Table of maximum zone-centre phonon frequency without LO shift and lattice parameter a for crystals with the cubic perovskite structure that contain fluorine

Below are maximum zone-centre phonon frequency without LO shift and lattice parameter a of 7 crystals with the cubic perovskite structure that contain fluorine. All values were calculated with SevenNet-0 using SevenNet.

| crystal | max. phonon at Γ, no LO shift (cm⁻¹) | a (Å) |
|---|---|---|
| BaCuF3 | 378 | 4.2582 |
| LiCdF3 | 437 | 4.4140 |
| KCdF3 | 379 | 4.4748 |
| RbCdF3 | 357 | 4.5077 |
| CsCdF3 | 325 | 4.5680 |
| CsTlF3 | 230 | 4.7966 |
| BaInF3 | 111 | 4.8154 |

The maximum zone-centre phonon frequency without LO shift ranges from 111 cm⁻¹ for BaInF3 to 437 cm⁻¹ for LiCdF3. Where the maximum zone-centre phonon frequency without LO shift is higher, the lattice parameter a is usually smaller.

The trend breaks for LiCdF3 and BaCuF3. Although the maximum zone-centre phonon frequency without LO shift of LiCdF3 is higher, at 437 cm⁻¹ against 378 cm⁻¹, its lattice parameter a of 4.4140 Å is larger than the 4.2582 Å of BaCuF3. 4 entries contain cadmium. Their maximum zone-centre phonon frequency without LO shift averages 374 cm⁻¹, compared with 240 cm⁻¹ for the others. KCdF3 379 cm⁻¹, RbCdF3 357 cm⁻¹, CsCdF3 325 cm⁻¹. The maximum zone-centre phonon frequency without LO shift decreases at every step down the group.